This table holds calculated values for 17 crystals of space group P4/mmm. It gives their elastic constant C13 and elastic constant C44. PET-MAD-S 1.6 in UPET was used.

```
crystal     C13 (GPa)  C44 (GPa)
HfTiC2             85        160
YSc2N3             73        145
TiVC2              77        141
ZrNbC2             96        140
ScBN2             131        119
NbW3              132        101
Sr2VInO6           78         69
ReWO6              50         68
AgPt              130         48
CdHgTeS            43         25
CaLiMg2            21         24
HfTeF2             -3         22
SnPbTeS            11         11
LaSc2S4Cl          35          9
Cs2SnPbCl6         11          6
Rb2AgBiCl6         11          4
NaSnBr2F            3          1
```

The elastic constant C44 ranges from 1 GPa for NaSnBr2F to 160 GPa for HfTiC2. The elastic constant C13 and the elastic constant C44 tend to rise together. A higher elastic constant C13 mostly goes with a higher elastic constant C44. AgPt is an exception. Its elastic constant C13 is higher than that of YSc2N3 (130 GPa against 73 GPa). But its elastic constant C44 is lower: 48 GPa against 145 GPa. The mean elastic constant C44 is 147 GPa for the crystals that contain carbon. There are 3 of them. The mean for all other crystals is 47 GPa. The elastic constant C13 of ScBN2 is 131 GPa, that of AgPt is 130 GPa. These are almost equal. The elastic constant C44, however, is 119 GPa for ScBN2 and 48 GPa for AgPt.